The table lists 12 tin-doped crystals with their substitution energy and change in volume per atom. All values come from PET-MAD-S 1.6 calculations run in UPET.

```
crystal     crystal structure                                                                defect  substitution energy (eV)  change in volume (%)
HfTa2AlC2               P-6m2                                            Sn-doped, cell of 36 atoms                     0.536                 1.267
Mg2Ag                  I4/mmm                                            Sn-doped, cell of 27 atoms                     0.100                 0.903
NiSi2                fluorite                                            Sn-doped, cell of 24 atoms                     1.557                 3.907
NiPtAs4                P2_1/c                                            Sn-doped, cell of 24 atoms                     0.522                 1.523
Ga6Sb3As2P                 Cm                                            Sn-doped, cell of 24 atoms                     0.858                -0.114
Ti2CuSb3                P-4m2                                            Sn-doped, cell of 24 atoms                     0.701                 0.291
Al3In2As5                Imm2                                            Sn-doped, cell of 30 atoms                     2.085                 1.784
YSc2InN4               I4/mmm                                            Sn-doped, cell of 32 atoms                     4.873                 0.336
Al3NiCuPt                 R3m                                            Sn-doped, cell of 24 atoms                     0.348                 1.767
AlP                 NiAs type                                            Sn-doped, cell of 72 atoms                     1.587                 0.839
Al2Pt            antifluorite                                            Sn-doped, cell of 24 atoms                     0.853                 1.756
Al2InP3                  P3m1  Sn-doped, −2.4% biaxial strain in the (0001) plane, cell of 24 atoms                     0.717                 0.015
```

Sorting by substitution energy does not sort the change in volume per atom. The two look unrelated in this set of crystals. In the table, Sn-doped YSc2InN4 has the highest substitution energy. That value is 4.873 eV. At the other end sits Sn-doped Mg2Ag, with 0.100 eV.

We treat the defects as neutral. Each energy assumes the atoms come from or go to the pure elements.